**Crystals of three elements: mean nearest-neighbour distance and formation energy**

I ran BLYP calculations in SIESTA 5.4.2 for 16 crystals of three elements, and the table collects the resulting mean nearest-neighbour distance and formation energy.

```
crystal,mean nearest-neighbour distance (Å),formation energy (eV/atom)
HfVO4 (Cmmm),1.9918,-3.042
Li3PO4 (Pmn2_1),1.7276,-2.438
TiVO4 (Cmmm),1.9535,-2.865
HfMn4Al8 (I4/mmm),2.5825,-0.335
LiBeP (P4/nmm),2.3670,-0.637
TaMn4Al8 (I4/mmm),2.5623,-0.251
MgZn2O3 (P3m1),2.0188,-2.077
KNaTe (Pnma),3.3385,-1.190
LaTaO4 (P2/c),2.0312,-3.558
SiGeO4 (P2_1),1.7003,-2.055
TiMn4Al8 (I4/mmm),2.5659,-0.305
Al3NiCu (P3m1),2.4669,-0.494
Ta5VN6 (P-6),2.0979,-1.305
Ti3Ta2Ru5 (P2/m),2.7224,-0.622
TiAl2Ag (R3m),2.8719,-0.070
ZrMn4Al8 (I4/mmm),2.5875,-0.361
```

The mean nearest-neighbour distance is largest for KNaTe, with 3.3385 Å, and smallest for SiGeO4, with 1.7003 Å. Crystals with a larger mean nearest-neighbour distance tend to have a higher formation energy as well, though this is a tendency rather than a strict rule. KNaTe and TaMn4Al8 are a case where the trend breaks. Although KNaTe has the larger mean nearest-neighbour distance, at 3.3385 Å versus 2.5623 Å, its formation energy is lower, at −1.190 eV/atom versus −0.251 eV/atom. SiGeO4 and LaTaO4 break the pattern as well. Although LaTaO4 has the larger mean nearest-neighbour distance (2.0312 Å, compared with 1.7003 Å for SiGeO4), its formation energy of −3.558 eV/atom is lower than the −2.055 eV/atom of SiGeO4. With mean nearest-neighbour distances of 2.0188 Å and 2.0312 Å, MgZn2O3 and LaTaO4 are very close in mean nearest-neighbour distance. Their formation energies, −2.077 eV/atom and −3.558 eV/atom, are not.